# Fermi velocity and density of crystals that contain aluminium

The table lists the Fermi velocity and density of 7 crystals that contain aluminium, calculated with LDA in VASP 6.6.1.

| crystal | mean Fermi velocity (×10⁵ m/s) | density (g/cm³) |
|---|---|---|
| Al2CoRu (Heusler) | 4.52 | 7.39 |
| AlSb (I-4m2) | 11.79 | 5.50 |
| AlCu (P4/mmm) | 9.22 | 5.94 |
| AlPd (CsCl type) | 9.98 | 8.03 |
| AlNi2Au (F-43m) | 5.62 | 11.34 |
| AlAg2Sn (P-6m2) | 11.21 | 7.58 |
| TiAl2Ag (P4/mmm) | 4.58 | 5.69 |

Knowing the density tells us little about the Fermi velocity here. Of all entries, AlSb reaches the highest Fermi velocity (11.79 ×10⁵ m/s), while Al2CoRu stays at the lowest (4.52 ×10⁵ m/s).